The mean nearest-neighbour distances reported here for 9 crystals that contain arsenic are calculated values. I obtained them with CHGNet 0.3.0, as implemented in the chgnet package, and list them in the table. The mean atomic mass column requires no calculation, as it is determined by the formula of each crystal.

```
crystal      structure  mean nearest-neighbour distance (Å)  mean atomic mass (u)
ZnGeAsP            P-4                               2.4135                  61.0
ScAl2InAs4      P4/mmm                               2.6898                  64.2
CaAgAs        P6_3/mmc                               2.8216                  74.3
ZnGeAsP     I2_12_12_1                               2.4008                  61.0
NaAsF6             R-3                               1.8417                  26.5
K5AuAs2       P6_3/mmc                               3.0390                  67.8
Ga4As3P           Pmm2                               2.4222                  66.8
Ga3AlAs4         P-43m                               2.4809                  67.0
AlAs         NiAs type                               2.6507                  51.0
```

The calculated mean nearest-neighbour distance is smallest for NaAsF6, with 1.8417 Å, and largest for K5AuAs2, with 3.0390 Å. The mean atomic mass and the mean nearest-neighbour distance broadly go together in this table. A higher mean atomic mass usually comes with a larger mean nearest-neighbour distance. An exception is Ga4As3P: its mean atomic mass of 66.8 u is higher than that of AlAs (51.0 u), but its mean nearest-neighbour distance is smaller, 2.4222 Å compared with 2.6507 Å. I also find the opposite behaviour for Ga3AlAs4 and ScAl2InAs4, where the higher mean atomic mass belongs to Ga3AlAs4 (67.0 u, compared with 64.2 u for ScAl2InAs4) but the mean nearest-neighbour distance of Ga3AlAs4, 2.4809 Å, is smaller than the 2.6898 Å obtained for ScAl2InAs4. With mean atomic masses of 67.8 u and 66.8 u, K5AuAs2 and Ga4As3P are almost alike in this respect. Their mean nearest-neighbour distances, however, are distinctly different: 3.0390 Å and 2.4222 Å.